A computational survey of mean nearest-neighbour distance and surface energy in films with (0001) faces

Calculated values of the mean nearest-neighbour distance and surface energy are presented for 14 films with (0001) faces. The calculations were carried out with MACE 0.3.16 at the MACE-MPA-0 level.

| crystal | crystal structure | film | mean nearest-neighbour distance (Å) | surface energy (J/m²) |
|---|---|---|---|---|
| LiFe6Ge4(0001) | R-3m | 6.4 Å | 2.5382 | 1.438 |
| CO2(0001) | P3_121 | 6.1 Å | 1.3205 | -1.020 |
| GeO2(0001) | P3_121 | 5.7 Å | 1.7127 | 1.522 |
| Pt2Si3(0001) | P6_3/mmc | 12.1 Å | 2.4348 | 1.307 |
| Ti(0001) | hcp | 20.9 Å | 2.8376 | 1.872 |
| WMo3(0001) | R-3m | 5.5 Å | 2.5598 | 3.356 |
| Rh2O3(0001) | R-3c | 4.7 Å | 1.9335 | 0.767 |
| Al2O3(0001) | R-3c | 4.3 Å | 1.7481 | 1.698 |
| VSi2(0001) | P6_422 | 8.4 Å | 2.4733 | 1.930 |
| Ni(0001) | hcp | 22.1 Å | 2.4834 | 2.558 |
| Ag(0001) | P6_3/mmc | 4.8 Å | 2.9412 | 0.693 |
| Al3Ni2(0001) | P-3m1 | 9.8 Å | 2.4364 | 1.744 |
| Na3Sb(0001) | P6_3/mmc | 14.3 Å | 3.1267 | 0.248 |
| Mn3Ir(0001) | P6_3/mmc | 8.1 Å | 2.5356 | 2.307 |

- Values of the surface energy range from -1.020 J/m² for CO2(0001) to 3.356 J/m² for WMo3(0001).
- The mean nearest-neighbour distance and the surface energy do not appear to be related in any systematic way here.
- The mean surface energy is 0.742 J/m² for the 4 crystals that contain oxygen and 1.745 J/m² for all others.
- The mean nearest-neighbour distance of LiFe6Ge4(0001) (2.5382 Å) is very close to that of WMo3(0001) (2.5598 Å), whereas their surface energies are distinctly different, at 1.438 J/m² and 3.356 J/m² respectively.